I calculated the mean nearest-neighbour distance and surface energy of 12 films with (110) faces that contain molybdenum with PBEsol in the unnamed code, and the results are in the table below.

```
crystal        crystal structure    film  mean nearest-neighbour distance (Å)  surface energy (J/m²)
Mo6C5(110)                  C2/m  13.2 Å                                 2.04                    2.1
MoB4(110)                   Immm  12.6 Å                                 1.84                    2.3
MoSi2(110)                I4/mmm  13.5 Å                                 2.55                    2.4
WMoSi4(110)                 Imma   3.9 Å                                 2.40                    2.8
TiTa4Mo5(110)             P4/mmm   9.0 Å                                 2.69                    2.8
Nb4WMo5(110)              P4/mmm   4.5 Å                                 2.59                    3.0
TiNi4Mo(110)                C2/m   5.0 Å                                 2.40                    3.0
Co2NiMo2(110)             I4/mmm   5.5 Å                                 2.46                    3.0
Ta4WMo5(110)              P4/mmm   9.0 Å                                 2.69                    3.1
Mo(110)                      bcc  11.1 Å                                 2.64                    3.1
Nb2Mo3(110)                 C2/m  12.7 Å                                 2.66                    3.2
W4Mo3(110)                I4/mmm   8.9 Å                                 2.65                    3.4
```

As a rule, a larger mean nearest-neighbour distance goes with a higher surface energy in this table, with some exceptions. TiTa4Mo5(110) and Mo(110) go against this. The mean nearest-neighbour distance of TiTa4Mo5(110) is larger (2.69 Å against 2.64 Å), but its surface energy is lower than that of Mo(110) (2.8 J/m² against 3.1 J/m²). W4Mo3(110) has the highest surface energy in the table, 3.4 J/m², and Mo6C5(110) the lowest, 2.1 J/m².